### Calculated electron affinity, minimum direct gap and ionisation energy of films with (110) faces

Each of the 11 films with (110) faces in the table has its electron affinity, minimum direct gap and ionisation energy from a calculation with PBE+D3(BJ), run in CP2K.

```
crystal,crystal structure,film,electron affinity (eV),minimum direct gap (eV),ionisation energy (eV)
LiCl(110),rock salt,9.0 Å,1.62,4.99,6.6
LiGaO2(110),P4/mmm,4.2 Å,4.68,1.60,5.9
KF(110),rock salt,9.4 Å,0.94,4.60,5.5
InP(110),zinc blende,12.6 Å,4.23,1.05,5.3
GaP(110),–,"10 Å, P at the surface",4.29,1.75,5.3
SiC(110),zinc blende,"9.3 Å, H-capped",2.88,2.23,5.1
CuI(110),zinc blende,6.3 Å,4.02,1.28,4.9
CaHF(110),half-Heusler,9.5 Å,0.65,4.44,4.9
InAs(110),zinc blende,6.5 Å,4.37,0.81,4.9
GeSn(110),zinc blende,"10.8 Å, H-capped",3.95,0.52,4.4
Ge(110),diamond,"12.1 Å, H-capped",3.76,0.85,4.3
```

LiCl(110) has the highest ionisation energy in the table, 6.6 eV, and Ge(110) has the lowest, at 4.3 eV. As a rule, though not without exceptions, a higher ionisation energy goes with a larger minimum direct gap in this table. Compare InP(110) with CaHF(110): a higher ionisation energy for InP(110) (5.3 eV against 4.9 eV) comes with a smaller minimum direct gap (1.05 eV against 4.44 eV).